**Work function, maximum atomic spin moment and density of states near the Fermi level of films with (110) faces, calculated values**

The following table gives work function, maximum atomic spin moment and density of states near the Fermi level for 10 films with (110) faces. The values were obtained from PBE calculations performed with VASP 6.6.1. The geometries were not optimised in these runs but taken from relaxations performed with PBEsol.

```
crystal            crystal structure                    film  work function (eV)  max. spin moment of an atom (μB)  DOS within 0.2 eV of the Fermi level (states/eV per atom)
MnNi2Sb(110)                 Heusler                   8.4 Å               4.365                             3.834                                                       0.63
FeCoNi2(110)                    Pmmm                   6.0 Å               5.053                             2.792                                                       0.95
MnCo2Ni2Pt2W(110)                  –   8 Å, W at the surface               5.133                             2.777                                                       1.13
CoNiPt2(110)                    Pmmm                   4.3 Å               5.269                             1.991                                                       1.53
Fe2Ni2Ru(110)                      –  8 Å, Ru at the surface               4.693                             2.691                                                       1.10
Ga2Fe3Ru3(110)                     –  8 Å, Ru at the surface               4.668                             2.274                                                       0.99
Fe2RuPb(110)                 Heusler                   6.5 Å               4.282                             2.794                                                       1.15
MnZn(110)                  CsCl type                  10.4 Å               4.652                             3.350                                                       0.76
Fe2CoPd(110)                  P4/mmm                   7.6 Å               4.659                             2.977                                                       0.90
GaFe3(110)                         –  8 Å, Fe at the surface               4.682                             2.511                                                       0.92
```

The table shows work function and maximum atomic spin moment moving in opposite directions: where the work function is larger, the maximum atomic spin moment is mostly smaller. FeCoNi2(110) and Ga2Fe3Ru3(110) run against this tendency. The work function of FeCoNi2(110) is larger (5.053 eV against 4.668 eV), yet its maximum atomic spin moment is larger (2.792 μB against 2.274 μB). MnCo2Ni2Pt2W(110) and GaFe3(110) also do not follow the trend. The work function is larger for MnCo2Ni2Pt2W(110) (5.133 eV) than for GaFe3(110) (4.682 eV), while the maximum atomic spin moment of MnCo2Ni2Pt2W(110) (2.777 μB) is larger than that of GaFe3(110) (2.511 μB).